**Density and mean nearest-neighbour distance for a set of crystals that contain tantalum**

I calculated the density and mean nearest-neighbour distance of 17 crystals that contain tantalum with PET-OMAD-S in UPET, and the results are in the table below. Unlike the other columns, the mean atomic mass was not calculated but taken from the formula.

| crystal | mean atomic mass (u) | density (g/cm³) | mean nearest-neighbour distance (Å) |
|---|---|---|---|
| ZrTiTa12 (R-3) | 165.04 | 15.399 | 2.82 |
| TiTaW2 (P-3m1) | 149.12 | 15.361 | 2.70 |
| TaAgPtRu (F-43m) | 146.24 | 15.680 | 2.72 |
| ScTa2NbRe2 (Cm) | 145.36 | 13.686 | 2.77 |
| Ta2Be (I4/mcm) | 123.64 | 14.203 | 2.51 |
| Ta5Pt3Si8 (Pm) | 107.17 | 11.916 | 2.47 |
| Ta4WC5 (I4/m) | 96.77 | 14.871 | 2.20 |
| HfTa2C3 (P2/m) | 96.07 | 14.117 | 2.23 |
| Zr2HfTa3N6 (P-62m) | 82.32 | 12.473 | 2.20 |
| TaCu3Se3S (R3m) | 80.07 | 6.211 | 2.35 |
| TiTa4NbC6 (Cm) | 78.05 | 12.007 | 2.19 |
| TaMoN2 (Imm2) | 76.23 | 12.375 | 2.18 |
| ZrTaC2 (Pmm2) | 74.05 | 10.090 | 2.25 |
| Ta2PbO6 (P-31m) | 73.90 | 8.536 | 2.05 |
| TaGeC2 (P6_3mc) | 69.40 | 8.806 | 2.02 |
| Mg2ScTaS6 (Fm-3m) | 46.69 | 3.488 | 2.58 |
| TaAlO4 (Cmmm) | 45.32 | 7.288 | 1.94 |

Crystals with a larger mean nearest-neighbour distance mostly have a higher mean atomic mass as well. This does not hold for Mg2ScTaS6 and Ta4WC5. Although Mg2ScTaS6 has a larger mean nearest-neighbour distance, 2.58 Å against 2.20 Å, its mean atomic mass of 46.69 u is lower than the 96.77 u of Ta4WC5. ZrTiTa12 has the largest mean nearest-neighbour distance in the table, 2.82 Å, and TaAlO4 the smallest, 1.94 Å.